The table lists the work function, surface energy and density of states near the Fermi level of 7 films that contain niobium, which we calculate with PBE in Quantum ESPRESSO.

```
crystal        crystal structure   film  work function (eV)  surface energy (J/m²)  DOS within 0.2 eV of the Fermi level (states/eV per atom)
Ti3NbN4(100)              I4/mmm  6.4 Å                 2.8                  1.235                                                       0.44
Nb2CN(11-20)                P3m1  8.2 Å                 3.8                  1.439                                                       0.57
HfNbO4(001)               P2_1/c  5.3 Å                 4.3                  1.031                                                       0.43
NbNi3(100)                I4/mmm  5.5 Å                 4.5                  2.564                                                       1.21
Nb2AsP(010)                 Imm2  8.6 Å                 4.6                  2.472                                                       0.75
TaNb3(110)                 Fm-3m  9.4 Å                 4.6                  2.142                                                       1.37
NbMnP2(10-10)              P-3m1  5.7 Å                 4.9                  1.384                                                       0.63
```

Where the density of states near the Fermi level is higher, the surface energy is usually higher too. One exception involves TaNb3(110) and NbNi3(100). The density of states near the Fermi level of TaNb3(110) is higher (1.37 states/eV per atom against 1.21 states/eV per atom), but its surface energy is lower (2.142 J/m² against 2.564 J/m²). Of all entries, NbNi3(100) has the highest surface energy, at 2.564 J/m², and HfNbO4(001) has the lowest, at 1.031 J/m².